### Results for crystals of space group Cmmm, minimum optical phonon frequency and volume per atom

The table below lists the minimum optical phonon frequency and volume per atom of 15 crystals of space group Cmmm, all calculated with PET-OMat-S in UPET.

```
crystal     min. optical phonon at Γ (cm⁻¹)  volume per atom (Å³)
ZrCoH2                               -469.9                   8.8
HfSiN                                -376.6                  13.9
MgCuF4                               -202.0                  11.5
TiCoNi2Si8                           -127.1                  14.2
TiNi2PdSi8                            -82.3                  14.9
CuIr                                  -68.6                  13.7
ZrHf2VN4                              -41.8                  11.2
ZnGa2As2                              -38.6                  19.8
Fe5Co4Ni                               36.8                  11.5
FeNiPdPt                               64.8                  13.6
AlIn3Ni2                               70.2                  18.9
Al3Ga                                  75.8                  16.9
MnPd7                                  88.2                  15.2
MnFe3                                 103.6                  11.3
ScInN2                                108.4                  12.3
```

In this table the minimum optical phonon frequency and the volume per atom show no clear relation to each other. Averaged over the 3 entries that contain cobalt, the volume per atom is 11.5 Å³, while the remaining crystals average 14.4 Å³. Looking at the volume per atom, the extremes are ZnGa2As2 at 19.8 Å³ and ZrCoH2 at 8.8 Å³. Where the phonon frequencies in this table come out negative, they stand for imaginary modes. That tells you the structure is not stable in this form.